Computed work function, density of states near the Fermi level and surface energy for a set of films that contain zirconium

The work function, density of states near the Fermi level and surface energy given here for 10 films that contain zirconium were obtained by calculation, with PBEsol as the method and GPAW 26.7.0 as the code.

| crystal | crystal structure | film | work function (eV) | DOS within 0.2 eV of the Fermi level (states/eV per atom) | surface energy (J/m²) |
|---|---|---|---|---|---|
| ZrTiN2(10-10) | R-3m | 3.6 Å | 3.01 | 0.67 | 2.9 |
| Zr2CN(100) | P4/nmm | 9.8 Å | 3.02 | 0.39 | 3.3 |
| Zr2Hf3TiN6(100) | C2/m | 9.5 Å | 3.16 | 0.43 | 2.9 |
| ZrHf3CN(010) | Amm2 | 7.5 Å | 3.48 | 0.82 | 2.3 |
| Zr2Au(101) | I4/mmm | 6.3 Å | 3.56 | 1.16 | 2.0 |
| ZrHfN2(11-20) | P-6m2 | 6.3 Å | 3.86 | 0.59 | 2.8 |
| ZrHfIn2(010) | P2_1/m | 10.2 Å | 3.92 | 0.78 | 1.5 |
| Zr2AlN(10-10) | P6_3/mmc | 5.6 Å | 4.10 | 0.76 | 2.2 |
| ZrTiC2(010) | Pmmn | 4.8 Å | 4.20 | 0.71 | 3.1 |
| ZrMoTe8(100) | P422 | 6.5 Å | 4.66 | 0.77 | 0.2 |

The two properties tend to move in opposite directions: where the surface energy is higher, the density of states near the Fermi level is usually lower. The comparison between ZrHf3CN(010) and ZrMoTe8(100) departs from this pattern, since ZrHf3CN(010) has the higher surface energy, 2.3 J/m² against 0.2 J/m², while its density of states near the Fermi level is higher, 0.82 states/eV per atom against 0.77 states/eV per atom. Of the crystals in the table, Zr2Au(101) has the highest density of states near the Fermi level, at 1.16 states/eV per atom, and Zr2CN(100) the lowest density of states near the Fermi level, at 0.39 states/eV per atom. If the crystals that contain nitrogen are taken separately, their 6 values of density of states near the Fermi level average 0.61 states/eV per atom, whereas the others average 0.85 states/eV per atom.